### Computed values of change in volume per atom, distance to the site's neighbours and density of states near the Fermi level for magnesium-doped crystals

For 15 magnesium-doped crystals, the change in volume per atom, distance to the site's neighbours and density of states near the Fermi level were calculated with PBEsol in the unnamed code, and the results are collected in the following table.

| crystal | crystal structure | defect | change in volume (%) | mean distance to neighbours (Å) | DOS within 0.4 eV of the Fermi level (states/eV per atom) |
|---|---|---|---|---|---|
| GaCuTe2 | R3m | Mg-doped, cell of 28 atoms | 2.92 | 2.76 | 0.2 |
| CoSi2 | fluorite | Mg-doped, cell of 24 atoms | 2.15 | 2.41 | 0.4 |
| Ni | fcc | Mg-doped, cell of 27 atoms | 1.51 | 2.49 | 1.5 |
| TaMn2 | P6_3/mmc | Mg-doped, cell of 36 atoms | 1.41 | 2.50 | 1.3 |
| Ge | diamond | Mg-doped, cell of 54 atoms | 0.76 | 2.54 | 0.1 |
| TiB | Pnma | Mg-doped, cell of 32 atoms | 0.61 | 2.42 | 0.5 |
| TiC | rock salt | Mg-doped, cell of 54 atoms | 0.51 | 2.22 | 0.2 |
| Ti2InC | P6_3/mmc | Mg-doped, cell of 32 atoms | 0.17 | 3.07 | 0.4 |
| Ag | P6_3/mmc | Mg-doped, cell of 48 atoms | 0.13 | 2.87 | 0.3 |
| Sc5InSbN5 | P3m1 | Mg-doped, cell of 36 atoms | 0.12 | 2.11 | 0.2 |
| Ti2In5 | P4/mbm | Mg-doped, cell of 28 atoms | 0.08 | 3.03 | 0.7 |
| ZnAgPt2 | P4/mmm | Mg-doped, cell of 32 atoms | −0.29 | 2.75 | 0.4 |
| ScB2 | P6/mmm | Mg-doped, cell of 24 atoms | −0.39 | 2.52 | 0.3 |
| InPd3 | I4/mmm | Mg-doped, cell of 32 atoms | −0.50 | 2.79 | 0.6 |
| MnCuO2 | C2/m | Mg-doped, cell of 36 atoms | −1.66 | 2.04 | 0.3 |

The change in volume per atom ranges from −1.66 % for Mg-doped MnCuO2 to 2.92 % for Mg-doped GaCuTe2. When the entries are compared, no systematic connection is found between the change in volume per atom and the distance to the site's neighbours.